# Computed values for crystals that contain indium: density and mean nearest-neighbour distance

Calculations with PET-OMat-S in UPET gave the density and mean nearest-neighbour distance of 11 crystals that contain indium. The table below shows the results. The mean atomic mass was not computed in the calculations. It is derived from the formula.

```
crystal	density (g/cm³)	mean nearest-neighbour distance (Å)	mean atomic mass (u)
InAg (R-3m)	8.6	3.01	111.3
In2SbAs (I2_12_12_1)	5.4	2.74	106.6
Ta2InSnS4 (P-6m2)	7.0	2.58	90.5
InCu6Bi (Pmm2)	9.6	2.60	88.1
AlGaIn2As4 (Pm)	4.9	2.54	78.3
Al3GaIn2Sb2As4 (Cm)	4.6	2.55	77.0
InCu4 (P-6m2)	8.5	2.61	73.8
Y2ScAlIn4N8 (P3m1)	5.4	2.13	51.3
MnIn2O4 (spinel)	6.0	2.15	49.8
Y3Sc2InN6 (Cm)	5.7	2.33	46.3
ScAl2InN4 (I-4)	4.4	1.97	33.7
```

Of the crystals in the table, InAg has the largest mean nearest-neighbour distance, at 3.01 Å. ScAl2InN4 has the smallest, at 1.97 Å. The table shows a tendency. The larger the mean nearest-neighbour distance, the higher the mean atomic mass, in most cases. InCu4 and Ta2InSnS4 are an exception. InCu4 has the larger mean nearest-neighbour distance (2.61 Å against 2.58 Å). Yet its mean atomic mass is lower, at 73.8 u against 90.5 u.